Computed effective electron mass, band gap and effective hole mass of crystals that contain magnesium

The table below lists 11 crystals that contain magnesium with their effective electron mass, band gap and effective hole mass, all calculated with PBE in GPAW 26.7.0. Not every crystal here is known to be makeable. Calculations like these cannot show that, and some exist only on paper.

\begin{tabular}{lrrrr}
\hline
crystal & structure & electron mass (mₑ) & band gap (eV) & hole mass (mₑ) \\
\hline
Mg3Te2Se & C222 & 0.148 & 1.183 & 0.52 \\
Mg6Se5S & Cm & 0.207 & 2.651 & 0.60 \\
MgZn2TeSe2 & P3m1 & 0.120 & 0.821 & 0.25 \\
MgHgS2 & P3m1 & 0.124 & 0.831 & 0.34 \\
Mg3Cd3SeS5 & P3m1 & 0.205 & 1.632 & 0.55 \\
Mg2Sc2GaInC4 & I-42m & 0.220 & 0.336 & 4.72 \\
MgCd3SeS3 & Pm & 0.147 & 1.238 & 0.39 \\
MgZnCd2Te3Se & Pm & 0.093 & 0.905 & 0.22 \\
Mg3AsP & Cmme & 0.294 & 0.527 & 0.48 \\
Mg3Zn2Be3S8 & C2/m & 0.633 & 1.081 & 0.80 \\
MgZn3SeS3 & Pm & 0.169 & 1.927 & 0.41 \\
\hline
\end{tabular}

The band gap does not follow the effective hole mass in any obvious way here.